The mean nearest-neighbour distance, electron affinity and minimum direct gap of 12 films with (11-20) faces appear in the table that follows. They come from calculations with PBEsol, carried out in VASP 6.6.1.

| crystal | crystal structure | film | mean nearest-neighbour distance (Å) | electron affinity (eV) | minimum direct gap (eV) |
|---|---|---|---|---|---|
| Al2GaN3(11-20) | P-3m1 | 7.3 Å | 1.969 | 4.4 | 0.221 |
| NaSbTe2(11-20) | R-3m | 10.9 Å | 2.996 | 4.0 | 0.534 |
| ScAlN2(11-20) | – | 8 Å, Al at the surface | 2.011 | 3.1 | 0.828 |
| AlIn2Sb2As(11-20) | P3m1 | 8.9 Å | 2.650 | 4.0 | 0.914 |
| AlGaPN(11-20) | P3m1 | 8.6 Å | 1.998 | 3.9 | 1.069 |
| Pb3SeS2(11-20) | P-3m1 | 8.4 Å | 2.747 | 3.4 | 1.253 |
| GaInP2(11-20) | P3m1 | 6.0 Å | 2.380 | 4.5 | 1.354 |
| Zn5Cd3Sn2O10(11-20) | – | 8 Å, Sn at the surface | 1.986 | 4.1 | 1.462 |
| ScInN2(11-20) | P3m1 | 7.1 Å | 2.055 | 3.3 | 1.480 |
| Ga4InAs2P3(11-20) | R3m | 7.9 Å | 2.373 | 4.1 | 1.515 |
| AlCuTe2(11-20) | R-3m | 4.0 Å | 2.465 | 3.5 | 1.854 |
| MgBeO2(11-20) | P3m1 | 10.5 Å | 1.680 | 1.8 | 3.525 |

At one end of the range of mean nearest-neighbour distances stands NaSbTe2(11-20), with 2.996 Å. At the other end is MgBeO2(11-20), with 1.680 Å. No clear tendency links the minimum direct gaps to the mean nearest-neighbour distances of these crystals.